We consider 7 crystals with the Heusler structure that contain nickel. Their lattice parameter a and Debye temperature were computed in GPAW 26.7.0 at the LDA level and are listed below.

```
crystal  a (Å)  elastic Debye temperature (K)
Al2NiCu   5.75                            493
TiGaNi2   5.76                            397
TiAlNi2   5.77                            486
HfAlNi2   5.96                            315
MgNi2Sn   6.01                            374
MgNi2Sb   6.02                            350
ScNi2Sn   6.10                            374
```

The Debye temperature and the lattice parameter a tend to move in opposite directions. Where the Debye temperature is higher, the lattice parameter a is mostly smaller. Compare ScNi2Sn and HfAlNi2. The Debye temperature of ScNi2Sn is higher, at 374 K against 315 K. Yet its lattice parameter a is larger: 6.10 Å against 5.96 Å. Of the crystals listed, 3 contain aluminium. Their mean Debye temperature is 431 K. The mean for the remainder is 374 K.